The table below collects the gap between filled and empty levels and defect formation energy of 11 point defects in crystals that contain oxygen, all of which were calculated with r2SCAN in VASP.

```
crystal          crystal structure                                                     defect  gap between filled and empty levels (eV)  defect formation energy (eV)
Mn2O3                         Ia-3                 Mn vacancy (site 1 of 2), cell of 39 atoms                                       0.5                          -1.4
KCrO2                         C2/m                                K vacancy, cell of 31 atoms                                       0.0                           1.3
SnSiO4                      C222_1                          Cu interstitial, cell of 25 atoms                                       0.0                           2.0
Li4Nb3Mn3Te2O16                 Cm                 Li vacancy (site 1 of 4), cell of 27 atoms                                       0.8                           2.4
PbSb2O6                      P-31m                          Pb interstitial, cell of 28 atoms                                       2.0                           2.7
YAlO3                         Imma                         Al-on-Y antisite, cell of 40 atoms                                       4.9                           4.0
Na2SO4                        Fddd                               Na vacancy, cell of 41 atoms                                       0.0                           5.2
TiO2                      I4_1/amd                                O vacancy, cell of 29 atoms                                       0.0                           5.5
MgZnSiO4                      Imma  O vacancy (next to 1 Mg, 1 Si and 2 Zn), cell of 27 atoms                                       1.8                           5.7
BaSrHf2O6                     Cmmm                               Hf vacancy, cell of 29 atoms                                       0.0                          18.0
ScHfTaO6                    P4_2nm                               Ta vacancy, cell of 35 atoms                                       0.7                          19.0
```

For the crystals considered here, knowing the defect formation energy says little about the gap between filled and empty levels, as no consistent relation between them can be seen. The defect energies are those of neutral defects, with atoms exchanged with the pure elements.